UPET was used with PET-MAD-S 1.6 for all entries. The table holds volume per atom and shear modulus. It covers 9 crystals of space group Imm2 that contain nitrogen.

```
crystal    volume per atom (Å³)  shear modulus (GPa)
AlIn2As2N                21.273                   36
In5AsN4                  17.525                   44
Zr3Hf3N8                 13.309                  102
Al3AsPN                  17.166                   60
ZrHf4C4N                 12.461                  170
In2BAsN2                 14.808                   46
Zr3Sn3N8                 13.393                   94
In3AsPN                  22.637                   34
Ga3AsPN                  17.656                   58
```

- A larger volume per atom mostly goes with a lower shear modulus. The link is not strict.
- Not every pair fits. Al3AsPN has the larger volume per atom, 17.166 Å³ compared with 14.808 Å³ for In2BAsN2. Its shear modulus, 60 GPa, is higher than the 46 GPa of In2BAsN2.
- Consider the crystals that contain zirconium. There are 3 of them. On average their shear modulus is 122 GPa, against 46 GPa for the others.